Band gap and effective electron mass for crystals that contain sulfur

I calculated the band gap and effective electron mass for 10 crystals that contain sulfur with LDA+SOC, using GPAW, and list the results below. The geometries come from a prior relaxation with r2SCAN+D3(BJ). Note on the table: the mean atomic mass is taken from the formula and is not a calculated quantity.

| crystal | structure | band gap (eV) | electron mass (mₑ) | mean atomic mass (u) |
|---|---|---|---|---|
| SO2 | Aea2 | 2.48 | 2.475 | 21 |
| TiSnS4 | P3m1 | 0.32 | 0.829 | 49 |
| ZrHfS4 | P3m1 | 0.83 | 0.672 | 66 |
| HfSnS4 | P3m1 | 0.94 | 0.557 | 71 |
| HfPtS4 | P3m1 | 0.57 | 0.542 | 84 |
| Li2S | rutile | 2.56 | 0.467 | 15 |
| Cs2S | rutile | 0.83 | 0.373 | 99 |
| H2S | P4_2nm | 4.19 | 0.352 | 11 |
| Na2S | rutile | 1.79 | 0.286 | 26 |
| Ga2TeS | R3m | 0.40 | 0.281 | 75 |

The effective electron mass ranges from 0.281 mₑ for Ga2TeS to 2.475 mₑ for SO2. There is no evident tendency linking band gap and effective electron mass among these entries.